Below are calculated values of the density of states near the Fermi level, formation energy and volume per atom for 9 crystals that contain vanadium. The method throughout was LDA, run in SIESTA 5.4.2.

```
crystal           DOS within 0.2 eV of the Fermi level (states/eV per atom)  formation energy (eV/atom)  volume per atom (Å³)
Ti4VCN4 (R3m)                                                          0.44                     -2.0240                   9.1
VPbO2 (R-3m)                                                           0.97                     -1.9140                  13.9
VW2N3 (R32)                                                            0.50                     -1.1889                   9.4
VP (NiAs type)                                                         0.60                     -0.9349                  12.7
ZrTi2VC4 (C2/m)                                                        0.28                     -0.8115                  10.2
Ti3VSi4 (Pmmm)                                                         0.62                     -0.5656                  13.5
ZrVW (Imma)                                                            1.08                     -0.0808                  16.7
TiVW (Imma)                                                            1.21                      0.0181                  15.3
MgV3Cu3Pd (P4mm)                                                       0.59                      0.0866                  12.8
```

There is a general tendency in the table for a larger volume per atom to go with a higher density of states near the Fermi level, although it does not hold for every pair. ZrTi2VC4 goes against this: its volume per atom is larger than that of Ti4VCN4 (10.2 Å³ against 9.1 Å³), yet its density of states near the Fermi level is lower (0.28 states/eV per atom against 0.44 states/eV per atom). The volume per atom is largest for ZrVW (16.7 Å³) and smallest for Ti4VCN4 (9.1 Å³).